**Band gap, electron affinity and ionisation energy of sheets that contain iodine**

In this experiment 6 sheets that contain iodine were calculated with r2SCAN in VASP, and their band gap, electron affinity and ionisation energy are set out below. Geometries were taken from a prior relaxation with PBE+D3(BJ).

\begin{tabular}{lrrrr}
\hline
crystal & form & band gap (eV) & electron affinity (eV) & ionisation energy (eV) \\
\hline
InAgI4 & 3 layers & 0.798 & 5.001 & 5.799 \\
AsI3 & 4 layers & 2.220 & 4.067 & 6.287 \\
HfIN & single layer & 1.233 & 4.016 & 5.249 \\
CdI2 & parallel, I over Cd & 2.656 & 3.927 & 6.584 \\
MnPbI2Cl2 & 2 layers & 2.899 & 3.537 & 6.435 \\
MgIBr & single layer & 4.305 & 2.157 & 6.462 \\
\hline
\end{tabular}

On the whole, the band gap is smaller where the electron affinity is larger. AsI3 and HfIN do not fit the pattern. With 4.067 eV, AsI3 has a larger electron affinity than HfIN with 4.016 eV, yet the band gap of AsI3 (2.220 eV) is larger than that of HfIN (1.233 eV). MgIBr shows the largest band gap in the table (4.305 eV), InAgI4 the smallest (0.798 eV).